Table contents: volume per atom and formation energy of 16 crystals that contain yttrium, from LDA calculations performed with Quantum ESPRESSO. Unlike the other columns, the mean atomic mass follows from the chemical formula rather than from calculation.

```
crystal          structure  mean atomic mass (u)  volume per atom (Å³)  formation energy (eV/atom)
YAlO3     cubic perovskite                    33                   9.7                     -3.6335
YScTa2O8                P2                    52                  11.5                     -3.5868
Y2Sc3N5               R-3m                    38                  12.1                     -2.1852
YSc2N3              I4/mmm                    37                  12.0                     -2.1814
YSc2AlN4             I-4m2                    33                  11.2                     -1.8702
YScAlN3               P3m1                    34                  11.0                     -1.8510
Y5P2N3                R-3m                    55                  16.6                     -1.8045
YSc2InN4              R-3m                    44                  12.0                     -1.6484
YSc2InN4              Pmm2                    44                  12.0                     -1.6403
Y2ScGaN4               R3m                    44                  12.0                     -1.6278
Y2ScInN4               R3m                    49                  12.7                     -1.6006
YTaS4                 P2/c                    66                  20.5                     -1.5215
YRh3B                Pm-3m                    82                  14.0                     -0.7883
Y6InPbC2            P4/mmm                    88                  22.3                     -0.6476
YSn3            Cu3Au type                   111                  24.3                     -0.5250
YInAu4               F-43m                   165                  19.1                     -0.4782
```

Crystals with a higher mean atomic mass tend to have a larger volume per atom. YScTa2O8 deviates from this trend: its mean atomic mass (52 u) exceeds that of Y2Sc3N5 (38 u), yet its volume per atom (11.5 Å³) is smaller than that of Y2Sc3N5 (12.1 Å³). The volume per atom of YSn3, 24.3 Å³, is the maximum of the set. The minimum, 9.7 Å³, belongs to YAlO3. Crystals that contain scandium (9 in total) show a mean volume per atom of 11.8 Å³, compared with 18.1 Å³ for the others.